Calculations with PET-OMat-S in UPET 0.3.1 supply the Young's modulus and formation energy of 20 crystals that contain zirconium, which the following table sets side by side. The mean atomic mass is simple arithmetic on the formula, not an output of the calculations.

| crystal | structure | mean atomic mass (u) | Young's modulus (GPa) | formation energy (eV/atom) |
|---|---|---|---|---|
| ZrTiNiSi3 | Amm2 | 47 | 158.6 | −0.54 |
| Zr3TiN4 | Pm-3m | 47 | 330.4 | −1.76 |
| ZrHfTi3MoN6 | Cm | 49 | 338.1 | −1.53 |
| ZrTi2NbSi6Ge2 | C2 | 49 | 232.7 | −0.49 |
| ZrVSi2 | Pmn2_1 | 50 | 232.2 | −0.64 |
| Zr4CN3 | C2/m | 52 | 353.9 | −1.63 |
| Zr2HfTi2N5 | Immm | 53 | 343.1 | −1.77 |
| ZrNb2Mo3N6 | P3m1 | 54 | 180.5 | −0.70 |
| SrZrSi2 | Amm2 | 59 | 94.2 | −0.43 |
| ZrHf2TiVN5 | Imm2 | 62 | 259.2 | −1.62 |
| ZrHfNb2N4 | Pmc2_1 | 64 | 372.0 | −1.41 |
| ScZrInC | P-6m2 | 66 | 135.7 | −0.67 |
| Zr3Hf3N8 | R-3m | 66 | 194.3 | −1.67 |
| ZrMnNi2 | Amm2 | 66 | 102.8 | −0.19 |
| ZrTa2Si6 | C222 | 69 | 281.8 | −0.48 |
| ZrCoGe2 | Pmc2_1 | 74 | 111.9 | −0.30 |
| Zr2PtWSi4 | Pm | 84 | 156.1 | −0.54 |
| Zr3Hf3C2N2 | Pm | 86 | 232.2 | −1.16 |
| ZrHf4C5 | I4/mmm | 87 | 400.6 | −0.99 |
| ZrTa | Cmmm | 136 | 41.0 | 0.16 |

Between ZrTa, at 41.0 GPa, and ZrHf4C5, at 400.6 GPa, lie the Young's moduli of all the other crystals. Sort the crystals by Young's modulus, and their formation energies mostly run the other way. Compare ZrTa2Si6 with ZrNb2Mo3N6. The Young's modulus is higher for ZrTa2Si6, 281.8 GPa against 180.5 GPa, and still the formation energy of ZrTa2Si6 is higher: −0.48 eV/atom against −0.70 eV/atom. Compare ZrHf4C5 with Zr3Hf3N8 and the rule fails again. The Young's modulus is higher for ZrHf4C5, 400.6 GPa rather than 194.3 GPa. The formation energy, however, is higher for ZrHf4C5: −0.99 eV/atom, where Zr3Hf3N8 has −1.67 eV/atom.